Crystals that contain vanadium compared by net spin moment per atom and mean nearest-neighbour distance

The table lists the net spin moment per atom and mean nearest-neighbour distance of 16 crystals that contain vanadium, all calculated with PBE in VASP.

```
crystal             net moment per atom (μB)  mean nearest-neighbour distance (Å)
Nb2VN3 (Immm)                          0.196                               2.1382
VSi4SnC4 (Imm2)                        0.214                               2.0070
NbVO4 (I-4m2)                          0.311                               1.9874
Zr2V3N5 (R-3m)                         0.018                               2.1433
Hf4V2C3N3 (Pm)                         0.020                               2.1719
HfV3O8 (Cmmm)                          0.250                               1.9441
TiV3O8 (Cmmm)                          0.250                               1.9231
Zr2VIr3Si3 (Amm2)                      0.160                               2.5234
VO2 (I4_1/amd)                         0.333                               1.9249
HfNbVO6 (Cm)                           0.222                               1.9874
Ta3VS10 (P4mm)                         0.071                               2.2937
HfTiV2S8 (Cmm2)                        0.162                               2.3436
V4GaNi4Si3 (P-43m)                     0.223                               2.3601
VBiO3 (P4mm)                           0.368                               2.0302
NbV2FeO8 (C2/m)                        0.418                               1.9345
TaV4CrO12 (Cmmm)                       0.389                               1.9176
```

NbV2FeO8 has the largest net spin moment per atom in the table, 0.418 μB, and Zr2V3N5 has the smallest net spin moment per atom, 0.018 μB. On the whole, the crystals with the larger net spin moment per atom have the smaller mean nearest-neighbour distance.

The tendency fails for V4GaNi4Si3 against Zr2V3N5: the net spin moment per atom of V4GaNi4Si3 is larger (0.223 μB versus 0.018 μB), and still its mean nearest-neighbour distance is larger (2.3601 Å versus 2.1433 Å). The trend fails for VBiO3 and HfV3O8 too. Here VBiO3 carries the larger net spin moment per atom (0.368 μB against 0.250 μB), while the mean nearest-neighbour distance of VBiO3, 2.0302 Å, is larger than the 1.9441 Å of HfV3O8. On average, the net spin moment per atom is 0.318 μB for the 8 crystals that contain oxygen and 0.133 μB for the others.